Here we collect calculated values of the density of states near the Fermi level and formation energy for 9 crystals of space group P3m1. Every value comes from PBE calculations run in CP2K 2026.2.

```
crystal,DOS within 0.2 eV of the Fermi level (states/eV per atom),formation energy (eV/atom)
Si2Ge5C,0.078,0.31
InBP2,0.107,0.16
AlIn3P2N2,0.138,-0.01
ZrHfAlN3,0.152,-1.54
HfNbWC3,0.345,-0.55
NbAlW3N5,0.396,-0.44
HfTaCN,0.656,-0.83
MnFePd,0.750,0.04
TaNbW,0.976,0.33
```

We find no clear pattern linking the formation energy to the density of states near the Fermi level in this set.